# Lattice parameter c and volume per atom of crystals of space group Pmn2_1 that contain nitrogen

Calculated with PBEsol in Quantum ESPRESSO: lattice parameter c and volume per atom of 7 crystals of space group Pmn2_1 that contain nitrogen. Mean atomic mass is a property of the formula, not a result of these runs.

| crystal | c (Å) | volume per atom (Å³) | mean atomic mass (u) |
|---|---|---|---|
| HfTiN | 5.0692 | 13.571 | 80.12 |
| NbNCl | 5.0036 | 20.487 | 47.45 |
| Ga2PN | 5.6980 | 15.268 | 46.11 |
| InAlN2 | 5.2871 | 12.699 | 42.45 |
| Ca6AsPN2 | 6.6029 | 20.601 | 37.44 |
| NbHN | 4.7400 | 9.176 | 35.97 |
| AlBN2 | 4.5016 | 8.009 | 16.45 |

The table shows a tendency: a larger volume per atom goes mostly with a larger lattice parameter c. NbNCl and InAlN2 go against this. NbNCl has the larger volume per atom (20.487 Å³ against 12.699 Å³), yet its lattice parameter c is smaller: 5.0036 Å against 5.2871 Å. The volume per atom ranges from 8.009 Å³ for AlBN2 to 20.601 Å³ for Ca6AsPN2. Similar volume per atom does not mean similar lattice parameter c. For NbNCl and Ca6AsPN2, the volume per atom is 20.487 Å³ and 20.601 Å³, the lattice parameter c 5.0036 Å and 6.6029 Å.